Computed values for crystals that contain barium: formation energy and net spin moment per atom

What follows is a table of 15 crystals that contain barium. The formation energy and net spin moment per atom given for each were calculated in VASP with PBE.

| crystal | structure | formation energy (eV/atom) | net moment per atom (μB) |
|---|---|---|---|
| KBa4Fe10As10 | I4/m | -0.511 | 0.00 |
| BaMnAs | P2_12_12_1 | -0.484 | 0.00 |
| Ba3Ni4Ge16 | I4/mmm | -0.296 | 0.00 |
| BaGa2CoPt | P2_1/c | -0.510 | 0.00 |
| Ba4In13Ni9 | P-6m2 | -0.219 | 0.00 |
| BaAl2Fe2 | C2/c | 0.038 | 0.00 |
| BaFe6Ni3As5 | P6_3/mmc | -0.298 | 0.00 |
| Ba3Co4Sn4 | I-43m | -0.224 | 0.00 |
| BaCo6As4 | P-6m2 | -0.223 | 0.01 |
| Ba2NbRuO6 | Fm-3m | -2.453 | 0.10 |
| Ba2CrSi2O8 | P4bm | -2.720 | 0.15 |
| Ba2Mg3MnCd4 | P4/nmm | -0.110 | 0.39 |
| BaHfFe2O6 | P4/mmm | -1.903 | 0.54 |
| BaMn2Zn3 | Cmcm | 0.037 | 1.11 |
| BaMnO2 | R-3m | -1.663 | 1.25 |

For the crystals at hand, the formation energy does not follow the net spin moment per atom in any recognisable way. The highest formation energy in the table belongs to BaAl2Fe2 (0.038 eV/atom), the lowest to Ba2CrSi2O8 (-2.720 eV/atom). Among the 4 crystals that contain oxygen, the mean formation energy is -2.185 eV/atom. The remaining crystals have a mean of -0.255 eV/atom.